**Calculated density and lattice parameter a of crystals of space group P4/m**

For 10 crystals of space group P4/m, the density and lattice parameter a were computed with MACE-MPA-0+D3(BJ), using MACE. The results are given in the table. Keep in mind that the mean atomic mass is taken from the formula and is not an outcome of the calculations.

```
crystal        mean atomic mass (u)  density (g/cm³)  a (Å)
Sr2HfPbO6                        66             7.61   5.82
Sr4ZrHf3O12                      58             7.03   5.76
Sr2HfSnO6                        57             6.96   5.72
Sr4ZrHf2TiO12                    52             6.44   5.70
Sr2HfTiO6                        50             6.42   5.62
Sr4Zr3HfO12                      50             5.88   5.79
Sr2ZrSnO6                        48             5.78   5.75
Na2TaNbO6                        42             5.71   5.51
Li2TaPO6                         32             5.55   5.03
Sr2ZrTiO6                        41             5.21   5.64
```

Looking at the lattice parameter a column, the largest value is 5.82 Å for Sr2HfPbO6 and the smallest is 5.03 Å for Li2TaPO6. The mean atomic mass and the lattice parameter a tend to go together in this table: a higher mean atomic mass usually comes with a larger lattice parameter a. Sr2HfSnO6 and Sr4Zr3HfO12 go against this trend. Sr2HfSnO6 has the higher mean atomic mass of the two (57 u against 50 u), yet its lattice parameter a (5.72 Å) is smaller than that of Sr4Zr3HfO12 (5.79 Å). Another exception is found for Sr4ZrHf2TiO12 and Sr2ZrSnO6. With 52 u, Sr4ZrHf2TiO12 has a higher mean atomic mass than Sr2ZrSnO6 with 48 u, while the lattice parameter a of Sr4ZrHf2TiO12 (5.70 Å) is smaller than that of Sr2ZrSnO6 (5.75 Å). Of the crystals in the table, 6 contain hafnium. Their mean lattice parameter a is 5.74 Å, while the others average 5.48 Å.